### Formation energy, mean nearest-neighbour distance and density of crystals that contain zirconium

Calculations with PBEsol in the unnamed code give the formation energy, mean nearest-neighbour distance and density of the 11 crystals that contain zirconium shown in the table. The mean atomic mass is not a calculated result but follows from the chemical formula.

```
crystal     structure  formation energy (eV/atom)  mean atomic mass (u)  mean nearest-neighbour distance (Å)  density (g/cm³)
CaMg14Zr        P-6m2                      0.0327                    29                                 3.13              2.1
ZrTiO4         P4/mmm                     -3.1343                    34                                 2.12              5.6
ZrSi3Ge2C2       P3m1                      0.0963                    43                                 2.11              4.8
Zr3Si3P8          P-6                     -0.2433                    43                                 2.36              3.8
Zr5C2N3          R-3m                     -1.5687                    52                                 2.29              7.1
ZrNb3N4        I4/mmm                     -1.3514                    53                                 2.20              8.2
La2ZrFeS6       Fm-3m                     -1.4908                    62                                 2.43              5.2
PbZrO3           P4mm                     -2.5199                    69                                 2.13              8.0
ZrHfTiAlN        Amm2                     -1.0411                    72                                 2.29              7.6
ZrHf3Mo2N6         R3                     -1.1739                    75                                 2.22             11.2
ZrTa            P-3m1                      0.2486                   136                                 2.95             11.4
```

- The highest density, 11.4 g/cm³, belongs to ZrTa, the lowest, 2.1 g/cm³, to CaMg14Zr.
- A higher density tends to go with a higher mean atomic mass.
- Although the density of Zr5C2N3 is higher than that of La2ZrFeS6 (7.1 g/cm³ against 5.2 g/cm³), its mean atomic mass is lower (52 u against 62 u).
- The lower density of La2ZrFeS6 compared with Zr5C2N3 comes from its larger volume per atom, 19.8 Å³ against 12.2 Å³, which outweighs the greater mass of its atoms.
- For the 4 crystals that contain nitrogen, the mean density is 8.5 g/cm³, against 5.8 g/cm³ for the others.